Table of electronic permittivity and elastic constant C12 for crystals of space group R-3c

The table lists electronic permittivity and elastic constant C12 for 13 crystals of space group R-3c, calculated with PBEsol in VASP.

| crystal | electronic relative permittivity | C12 (GPa) |
|---|---|---|
| NaNO3 | 2.28 | 22.5 |
| InF3 | 2.34 | -8.3 |
| MgCO3 | 2.78 | 76.6 |
| MgSiO3 | 3.29 | 91.1 |
| GaBO3 | 3.71 | 160.4 |
| LiAsO3 | 3.89 | 44.9 |
| MgGeO3 | 3.89 | 103.8 |
| ZnSiO3 | 3.91 | 133.5 |
| AlH3 | 5.05 | -8.9 |
| CaCS3 | 5.07 | 37.6 |
| TeO3 | 5.30 | -17.5 |
| SO3 | 6.25 | 5.7 |
| ScBS3 | 7.89 | 68.8 |

ScBS3 has the highest electronic permittivity in the table, 7.89, and NaNO3 the lowest, 2.28. Sorting by electronic permittivity gives no recognizable pattern in elastic constant C12.

3 entries contain sulfur. Their electronic permittivity averages 6.40, compared with 3.64 for the others. Similar electronic permittivity does not mean similar elastic constant C12: LiAsO3 and ZnSiO3 have 3.89 and 3.91, yet 44.9 GPa and 133.5 GPa.